Densities of states near the Fermi level for a set of crystals of space group P-6m2

This table gives the densities of states near the Fermi level of 18 crystals of space group P-6m2. The figures were calculated, using LDA within Quantum ESPRESSO. The crystal structures had been relaxed beforehand with a different method, rev-vdW-DF2. The column of mean atomic masses needs no calculation, since it comes straight from the formula.

```
crystal     DOS within 0.2 eV of the Fermi level (states/eV per atom)  mean atomic mass (u)
WSnTe4                                                           0.39                   135
MoSnTe4                                                          0.40                   121
TaWSe4                                                           0.44                   113
ReMoTe2Se2                                                       0.50                   116
TaWTe4                                                           0.54                   146
TaMoTe2Se2                                                       0.57                   115
ReMoS4                                                           0.61                    68
ReMoSe4                                                          0.62                   100
NbSbBr                                                           0.69                    98
GeSn2C                                                           0.69                    81
NbFeSe4                                                          0.73                    77
NbReS4                                                           0.76                    68
TiWP2Cl2                                                         0.79                    61
MoPI                                                             0.80                    85
MoBiF                                                            0.81                   108
WMoSb2Cl2                                                        0.90                    99
HgSiPN                                                           0.90                    68
WMoP2Br2                                                         0.96                    84
```

The highest density of states near the Fermi level in the table belongs to WMoP2Br2, at 0.96 states/eV per atom, and the lowest to WSnTe4, at 0.39 states/eV per atom. There is a tendency, rather than a strict rule, for a higher mean atomic mass to accompany a lower density of states near the Fermi level. One case running against this is MoBiF, whose mean atomic mass (108 u) exceeds that of ReMoS4 (68 u) while its density of states near the Fermi level (0.81 states/eV per atom) is higher than that of ReMoS4 (0.61 states/eV per atom). Compare ReMoSe4 and WMoSb2Cl2: their mean atomic masses are almost equal, at 100 u and 99 u, whereas their densities of states near the Fermi level differ markedly, at 0.62 states/eV per atom and 0.90 states/eV per atom. Of the crystals in the table, 5 contain tellurium. Their density of states near the Fermi level averages 0.48 states/eV per atom, against 0.75 states/eV per atom for the others.

Whether all of these crystals can be made is not something these calculations reveal, and some exist only on paper.